Lattice parameter c, formation energy and volume per atom for a set of crystals of space group I4/mcm

We calculated the lattice parameter c, formation energy and volume per atom of 6 crystals of space group I4/mcm. The method was revTPSS, and the program was VASP. The results fill the table below.

| crystal | c (Å) | formation energy (eV/atom) | volume per atom (Å³) |
|---|---|---|---|
| RhPb2 | 5.777 | -0.114 | 21.409 |
| Hf2Rh | 5.553 | -0.552 | 18.879 |
| Zr2Rh | 5.545 | -0.544 | 19.405 |
| Ti2Rh | 5.335 | -0.400 | 16.048 |
| TaV4Si3 | 4.851 | -0.581 | 13.466 |
| TiV4Si3 | 4.665 | -0.652 | 13.059 |

The formation energy and the volume per atom tend to rise together. Where the formation energy is higher, the volume per atom is usually larger too. The tendency does not hold for Ti2Rh and Hf2Rh. With -0.400 eV/atom against -0.552 eV/atom, Ti2Rh has the higher formation energy, but with 16.048 Å³ against 18.879 Å³, its volume per atom is smaller. The formation energy drops steadily in the series Ti2Rh -0.400 eV/atom, Zr2Rh -0.544 eV/atom, Hf2Rh -0.552 eV/atom. Each step replaces one element with the next one down the same group. RhPb2 has the highest formation energy in the table, at -0.114 eV/atom. TiV4Si3 has the lowest, at -0.652 eV/atom.